Minimum optical phonon frequency, maximum zone-centre phonon frequency without LO shift, density and mean nearest-neighbour distance for crystals of space group P4/nmm

Calculated values of minimum optical phonon frequency, maximum zone-centre phonon frequency without LO shift, density and mean nearest-neighbour distance are reported here for 12 crystals of space group P4/nmm. They were obtained with SevenNet 0.13.0 at the SevenNet-l3i5 level.

```
crystal,min. optical phonon at Γ (cm⁻¹),"max. phonon at Γ, no LO shift (cm⁻¹)",density (g/cm³),mean nearest-neighbour distance (Å)
ZrVC2,-215,806.36,6.15,2.1371
CaGaO,71,446.65,4.31,2.3742
SrAlP,52,498.26,3.03,2.5232
AuPbOF,-229,339.94,11.18,2.5577
TiPdGe,60,248.65,7.65,2.5836
TiCu,154,287.99,6.43,2.6039
LiZrSiAs,80,399.83,4.89,2.6389
AgBiTeO,20,354.30,8.77,2.6586
ThCo2Sn2,-45,255.94,9.85,2.6605
SnClF,-104,222.69,4.67,2.6883
TiAu,73,251.70,11.80,2.7380
ThSbSe,45,142.93,8.88,3.0577
```

The mean nearest-neighbour distance and the maximum zone-centre phonon frequency without LO shift are inversely correlated in this set: a larger mean nearest-neighbour distance is mostly accompanied by a lower maximum zone-centre phonon frequency without LO shift. AgBiTeO and TiPdGe provide a counterexample. The mean nearest-neighbour distance of AgBiTeO is larger (2.6586 Å against 2.5836 Å), but the maximum zone-centre phonon frequency without LO shift of AgBiTeO is higher (354.30 cm⁻¹ against 248.65 cm⁻¹). The mean nearest-neighbour distance ranges from 2.1371 Å for ZrVC2 to 3.0577 Å for ThSbSe.

Negative values in this table denote imaginary phonon frequencies, which indicate that the structure is not stable in this form.